**Density and Young's modulus of crystals of space group Cmmm**

We used UPET 0.3.1 with PET-OMat-S to calculate the density and Young's modulus of 8 crystals of space group Cmmm. The table shows the values.

```
crystal,density (g/cm³),Young's modulus (GPa)
Co2NiMo3,9.9,273
Cr5Fe,7.6,265
YIn3N4,7.5,220
NbCo2Mo,9.4,201
TaZn2,11.0,196
Al4Ni3Ag,6.2,154
MnNiF4,4.2,92
MgAl3,2.5,71
```

Of all entries, Co2NiMo3 has the highest Young's modulus (273 GPa). MgAl3 has the lowest (71 GPa). Where the density is higher, the Young's modulus is usually higher too. For TaZn2 and Cr5Fe the order is not as expected. TaZn2 has a higher density (11.0 g/cm³ against 7.6 g/cm³) and a lower Young's modulus (196 GPa against 265 GPa).